## How crystals of space group Pmm2 compare: formation energy and mean nearest-neighbour distance

The table lists 12 crystals of space group Pmm2. For each one it gives the formation energy and mean nearest-neighbour distance. All values were calculated with LDA in SIESTA 5.4.2.

| crystal | formation energy (eV/atom) | mean nearest-neighbour distance (Å) |
|---|---|---|
| TiWN2 | -1.69 | 2.13 |
| HfTi3V2N6 | -2.12 | 2.07 |
| V2O5 | -2.57 | 1.76 |
| KTiSeO | -1.77 | 2.21 |
| Rh5Re3 | -0.11 | 2.65 |
| ReWMo2Se8 | -0.53 | 2.52 |
| BaZr2PbO6 | -3.42 | 2.17 |
| Ta2O5 | -3.25 | 1.92 |
| In4SbAsN2 | 0.02 | 2.34 |
| In4BiSbP2 | -0.05 | 2.64 |
| Nb2O5 | -3.03 | 1.91 |
| TaNb3Bi2As2 | -0.11 | 2.68 |

There is a clear trend. A higher formation energy tends to come with a larger mean nearest-neighbour distance. A few crystals may break it. The tendency does not hold for V2O5 and BaZr2PbO6. With -2.57 eV/atom against -3.42 eV/atom, V2O5 has the higher formation energy, but with 1.76 Å against 2.17 Å, its mean nearest-neighbour distance is smaller. In4SbAsN2 and Rh5Re3 also go against the trend. In4SbAsN2 has the higher formation energy, 0.02 eV/atom against -0.11 eV/atom. Yet its mean nearest-neighbour distance is smaller, at 2.34 Å against 2.65 Å. The 5 crystals that contain oxygen have a mean formation energy of -2.81 eV/atom. The others average -0.66 eV/atom. Look at V2O5 -2.57 eV/atom, Nb2O5 -3.03 eV/atom, Ta2O5 -3.25 eV/atom. Only one element changes, down a single group, and the formation energy goes down every time.